### Electron affinity and band gap of films with (010) faces

For 10 films with (010) faces, the table gives the electron affinity and band gap as calculated with PBE+D3(BJ) in SIESTA. Structures were not relaxed with the method used here but earlier, with PBE.

| crystal | crystal structure | film | electron affinity (eV) | band gap (eV) |
|---|---|---|---|---|
| Ca4LiGaAs4(010) | Cm | 8.5 Å | 3.00 | 0.5 |
| Al4SbAsP2(010) | Cm | 4.1 Å | 3.49 | 2.0 |
| ZnSiN2(010) | Pna2_1 | 6.3 Å | 3.56 | 2.5 |
| AlGa2Sb2As(010) | Imm2 | 8.6 Å | 3.74 | 0.8 |
| Sb4Te5Se(010) | Cm | 8.5 Å | 3.93 | 0.9 |
| GaInS3(010) | Cm | 7.7 Å | 4.08 | 2.0 |
| Al2GaAsP2(010) | Imm2 | 17.8 Å | 4.18 | 1.0 |
| CuAgS(010) | Cmcm | 10.3 Å | 4.28 | 0.6 |
| Ga5Sb2As3(010) | Cm | 6.3 Å | 4.47 | 0.3 |
| SiGeN2O(010) | Cm | 6.0 Å | 4.75 | 1.7 |

Sorting by band gap does not bring the electron affinity into any recognisable order for this set. The electron affinity ranges from 3.00 eV for Ca4LiGaAs4(010) to 4.75 eV for SiGeN2O(010).